Calculated maximum shift of a host atom, defect formation energy and outward shift of the neighbours of point defects in crystals that contain gallium

The following table contains the maximum shift of a host atom, defect formation energy and outward shift of the neighbours of 9 point defects in crystals that contain gallium. None of the values are measured. They were obtained from calculations with PET-OMat-S in UPET 0.3.1.

<table>
<tr><th>crystal</th><th>crystal structure</th><th>defect</th><th>max. shift of a host atom (Å)</th><th>defect formation energy (eV)</th><th>mean outward shift of neighbours (Å)</th></tr>
<tr><td>GaP</td><td>wurtzite</td><td>P-on-Ga antisite, cell of 36 atoms</td><td>0.077</td><td>3.37</td><td>-0.03</td></tr>
<tr><td>GaInAsP</td><td>R3m</td><td>As-on-In antisite, −0.75% biaxial strain in the (0001) plane, cell of 28 atoms</td><td>0.099</td><td>1.58</td><td>-0.02</td></tr>
<tr><td>Be3Ga</td><td>P-6m2</td><td>Ga vacancy, cell of 47 atoms</td><td>0.115</td><td>-0.47</td><td>-0.11</td></tr>
<tr><td>GaIn2N3</td><td>P3m1</td><td>N vacancy (site 5 of 6), cell of 35 atoms</td><td>0.115</td><td>0.91</td><td>-0.08</td></tr>
<tr><td>ScAlGaInN4</td><td>P2/m</td><td>In-on-Al antisite, cell of 32 atoms</td><td>0.136</td><td>3.36</td><td>0.13</td></tr>
<tr><td>ScAlGa2N4</td><td>P-42m</td><td>Sc-on-Al antisite, cell of 32 atoms</td><td>0.157</td><td>-0.34</td><td>0.16</td></tr>
<tr><td>GaIn2SbAs2</td><td>Imm2</td><td>Ga-on-Sb antisite, cell of 30 atoms</td><td>0.185</td><td>1.29</td><td>-0.14</td></tr>
<tr><td>Ga3In2As3P2</td><td>Cm</td><td>Ga vacancy (next to 2 As and 2 P), cell of 29 atoms</td><td>0.202</td><td>3.52</td><td>-0.17</td></tr>
<tr><td>GaIn3AsN3</td><td>P3m1</td><td>N vacancy (next to 3 Ga and 1 In), cell of 31 atoms</td><td>0.362</td><td>1.46</td><td>0.01</td></tr>
</table>

Among the crystals in the table, the N vacancy in GaIn3AsN3 has the largest maximum shift of a host atom, at 0.362 Å, and the P-on-Ga antisite in GaP the smallest, at 0.077 Å. No clear connection between the outward shift of the neighbours and the maximum shift of a host atom can be seen among these crystals. If the table is divided into the 4 crystals that contain arsenic and the others, the mean maximum shift of a host atom of the two groups is 0.212 Å and 0.120 Å respectively.

All defects considered here are neutral. Their energies are given for atoms exchanged with the pure elements.